We report here the maximum gap near the Fermi level and substitution energy of 13 point defects in crystals that contain aluminium, each calculated with PBE in GPAW.

| crystal | crystal structure | defect | max. gap near the Fermi level (eV) | substitution energy (eV) |
|---|---|---|---|---|
| AlIn2P3 | P3m1 | As-doped, cell of 24 atoms | 0.92 | 0.1 |
| AlIn5P6 | Pm | S-doped, cell of 24 atoms | 0.55 | 0.1 |
| Al2AsP | Pm | Se-doped, cell of 24 atoms | 1.28 | 0.4 |
| InAlN2 | Pmc2_1 | Ge-doped, +0.8% biaxial strain in the (001) plane, cell of 32 atoms | 1.21 | 0.7 |
| AlInP2 | R3m | Si-doped, cell of 28 atoms | 1.41 | 0.9 |
| AlInS3 | R3c | Sn-doped, cell of 30 atoms | 0.99 | 0.9 |
| Al2CdTe4 | I-4 | Zn-doped, cell of 35 atoms | 1.61 | 1.0 |
| GaAlAs2 | R3m | Be-doped, cell of 32 atoms | 0.81 | 1.2 |
| Al3AsP2 | P3m1 | Sb-doped, cell of 48 atoms | 1.40 | 1.3 |
| Al6Sb2As3P | Cm | Ge-doped, cell of 24 atoms | 0.68 | 1.4 |
| Al6SbAs4P | P3m1 | Si-doped, cell of 48 atoms | 0.72 | 1.8 |
| Al4SbAsP2 | P-42m | Ge-doped, cell of 32 atoms | 0.38 | 1.9 |
| Al4C3 | C2/m | Ge-doped, +1.2% biaxial strain in the (11-20) plane, cell of 28 atoms | 1.16 | 2.3 |

For the 5 entries that contain indium, the mean substitution energy is 0.5 eV, against 1.4 eV for the others. Within this set, the maximum gap near the Fermi level shows no evident dependence on the substitution energy.

For the neutral defects studied, energies are given relative to the pure elements, with which atoms are exchanged.